## Calculated band gap, bulk modulus, Poisson's ratio and transverse speed of sound of crystals of space group Cmmm that contain fluorine

For 6 crystals of space group Cmmm that contain fluorine, the band gap, bulk modulus, Poisson's ratio and transverse speed of sound were calculated with PBEsol using GPAW 26.7.0, and the results are collected in the following table.

| crystal | band gap (eV) | bulk modulus (GPa) | Poisson's ratio | transverse speed of sound (km/s) |
|---|---|---|---|---|
| ZnCdF4 | 2.86 | 100 | 0.38 | 2.25 |
| CdCoF4 | 0.24 | 103 | 0.38 | 2.26 |
| MgCdF4 | 4.07 | 93 | 0.36 | 2.56 |
| Y2PF3 | 0.87 | 67 | 0.34 | 2.79 |
| MgCoF4 | 0.23 | 113 | 0.34 | 3.24 |
| MgNiF4 | 1.26 | 115 | 0.33 | 3.27 |

Where the Poisson's ratio is higher, the transverse speed of sound is mostly lower. A mean Poisson's ratio of 0.37 is found for the 3 crystals that contain cadmium, compared with 0.34 for the others.